Maximum gap near the Fermi level, distance to the site's neighbours and change in volume per atom for point defects in crystals that contain silicon

This table holds maximum gap near the Fermi level, distance to the site's neighbours and change in volume per atom of 10 point defects in crystals that contain silicon, all worked out by calculation in Quantum ESPRESSO 7.5 with PBEsol.

\begin{tabular}{lrrrrr}
\hline
crystal & crystal structure & defect & max. gap near the Fermi level (eV) & mean distance to neighbours (Å) & change in volume (\%) \\
\hline
Si3N4 & I-43d & O-doped, cell of 28 atoms & 3.668 & 1.820 & 0.78 \\
SiGe5N8 & Pm & 20\% Al & 2.589 & 1.857 & 0.73 \\
Si2GeN4 & Cc & Al-doped, cell of 28 atoms & 3.006 & 1.881 & 1.50 \\
SiO2 & C2 & F-doped, cell of 36 atoms & 2.630 & 1.853 & -1.62 \\
SiGeO4 & P2\_1/c & Sb-doped, cell of 36 atoms & 1.924 & 2.031 & 5.65 \\
Si3Ge3N8 & R-3m & 3.12\% C & 1.675 & 1.932 & 0.55 \\
SiGe & P3m1 & 4.17\% Sb & 0.289 & 2.618 & 1.28 \\
Si & diamond & 6.25\% Al & 0.234 & 2.407 & 1.64 \\
SiGeN2O & Cm & F-doped, cell of 30 atoms & 3.267 & 1.820 & 1.86 \\
SiC & Cmc2\_1 & 25\% N, −1\% biaxial strain in the (10-10) plane & 1.483 & 1.888 & -0.53 \\
\hline
\end{tabular}

- At the top of the range in maximum gap near the Fermi level stands O-doped Si3N4, with 3.668 eV. At the bottom stands Si with 6.25% Al, with 0.234 eV.
- A larger distance to the site's neighbours tends to go with a smaller maximum gap near the Fermi level, though not in every case.
- One exception: Sb-doped SiGeO4 has a larger distance to the site's neighbours than SiC with 25% N, 2.031 Å against 1.888 Å, but a larger maximum gap near the Fermi level, 1.924 eV against 1.483 eV.
- Al-doped Si2GeN4 and SiC with 25% N have nearly the same distance to the site's neighbours (1.881 Å and 1.888 Å) but clearly different maximum gap near the Fermi level: 3.006 eV against 1.483 eV.